### Films with (100) faces: mean nearest-neighbour distance and surface energy

For 10 films with (100) faces, the following table gives the mean nearest-neighbour distance and surface energy as calculated with MACE-MPA-0 in MACE.

| crystal | crystal structure | film | mean nearest-neighbour distance (Å) | surface energy (J/m²) |
|---|---|---|---|---|
| CsMnP(100) | P4/nmm | 9.5 Å | 2.66 | 0.34 |
| AlGa4As4P(100) | I-4m2 | 4.0 Å | 2.41 | 0.56 |
| LaCeTeO2(100) | I4mm | 4.1 Å | 2.41 | 0.59 |
| Al2O3(100) | C2/m | 11.6 Å | 1.80 | 0.63 |
| ScInN2(100) | C2/m | 20.6 Å | 2.25 | 0.82 |
| SrZrTiPbO6(100) | I-4 | 8.6 Å | 2.07 | 0.84 |
| Si3Ge2C(100) | I-4m2 | 5.4 Å | 2.15 | 0.86 |
| Ni2Au(100) | C2/m | 19.6 Å | 2.55 | 0.95 |
| SiO2(100) | rutile | 18.9 Å | 1.77 | 0.96 |
| TiSiO4(100) | Pmn2_1 | 8.4 Å | 1.75 | 1.29 |

Looking down the mean nearest-neighbour distance column, the largest value belongs to CsMnP(100) (2.66 Å) and the smallest to TiSiO4(100) (1.75 Å). If you sort the crystals by mean nearest-neighbour distance, the surface energy generally falls as you go, if not at every single step. Not every crystal fits, though. Ni2Au(100) has a larger mean nearest-neighbour distance than Al2O3(100) (2.55 Å against 1.80 Å), yet a higher surface energy (0.95 J/m² against 0.63 J/m²).